### Crystals of two elements: minimum direct gap and effective hole mass

This table covers 8 crystals of two elements. Its columns hold the minimum direct gap and effective hole mass, which we obtain from PBEsol calculations in GPAW 26.7.0. All structures here are relaxed beforehand with r2SCAN. We obtain the mean atomic mass from the formula alone, not from the calculations.

| crystal | minimum direct gap (eV) | mean atomic mass (u) | hole mass (mₑ) |
|---|---|---|---|
| GeTe (R3m) | 0.8 | 100 | 0.2 |
| CuI (zinc blende) | 0.8 | 95 | 0.4 |
| PbCl2 (Pnma) | 3.8 | 93 | 2.0 |
| Sn3P4 (P-43m) | 0.9 | 69 | 0.4 |
| ZnS (P6_3mc) | 2.0 | 49 | 0.4 |
| Y2O3 (P-3m1) | 4.4 | 45 | 0.9 |
| CaCl2 (rutile) | 5.2 | 37 | 2.1 |
| Si3P4 (P-43m) | 0.5 | 30 | 0.3 |

The effective hole mass and the minimum direct gap mostly go up together in this table. The tendency fails for PbCl2 against Y2O3: the effective hole mass of PbCl2 is larger (2.0 mₑ versus 0.9 mₑ), and still its minimum direct gap is smaller (3.8 eV versus 4.4 eV). The minimum direct gap is largest for CaCl2 and smallest for Si3P4: 5.2 eV against 0.5 eV.